For 6 crystals that contain aluminium, we calculated the band gap, mean nearest-neighbour distance and density with sX-LDA, using VASP, and gathered the results in the table. Mean atomic masses need no calculations of this kind, since the formula fixes them.

```
crystal     structure  mean atomic mass (u)  band gap (eV)  mean nearest-neighbour distance (Å)  density (g/cm³)
AlS          P6_3/mmc                    30          1.875                               2.2830              2.3
AlAs        NiAs type                    51          0.000                               2.5847              4.9
Al2SbAs         P-6m2                    63          0.000                               2.6555              5.3
Al2TeSe          P3m1                    65          1.243                               2.5168              4.0
Al2GaSbAs2       P3m1                    66          0.620                               2.4535              4.6
AlSb        NiAs type                    74          0.000                               2.8143              5.6
```

- Of all the crystals here, AlSb has the highest density (5.6 g/cm³) and AlS the lowest (2.3 g/cm³).
- Look down the table and a trend appears: crystals whose mean nearest-neighbour distance is larger usually have a density that is higher.
- Not every crystal fits. Al2TeSe has a mean nearest-neighbour distance of 2.5168 Å and Al2GaSbAs2 one of 2.4535 Å, so the mean nearest-neighbour distance of Al2TeSe is larger. Yet the density of Al2TeSe is lower: 4.0 g/cm³ against 4.6 g/cm³.
- Among the 3 crystals that contain antimony, the mean density is 5.2 g/cm³. The remaining crystals average 3.7 g/cm³.